# Data on crystals of space group P3m1: elastic constant C44, elastic constant C13 and lattice parameter a

Each of the 13 crystals of space group P3m1 below appears with its elastic constant C44, elastic constant C13 and lattice parameter a, computed with vdW-DF-cx in SIESTA 5.4.2.

```
crystal    C44 (GPa)  C13 (GPa)   a (Å)
Sn2PbSe2S       49.9         44  4.2514
BaAlSiH         44.4         25  4.3317
PtSeS           38.9         38  3.6770
CdSn2Se2S       36.2         49  4.1475
SrCdSnH2        32.3         25  4.7859
Al3SbAs2        30.3         33  4.1637
CdZnS2          20.0         49  3.9740
ZnCdSe2         15.0         41  4.1739
MgZnSe2         13.1         36  4.1437
SnSeS           12.4         17  3.7992
ZnCdTe2         12.3         31  4.4739
Cd2HgSeS2       10.7         41  4.2358
CdHgSeS          9.6         49  4.2512
```

In this set of crystals, the elastic constant C13 does not follow the lattice parameter a in any clear way. With almost equal lattice parameter a, 4.1475 Å for CdSn2Se2S and 4.1637 Å for Al3SbAs2, the two differ clearly in elastic constant C13: 49 GPa against 33 GPa.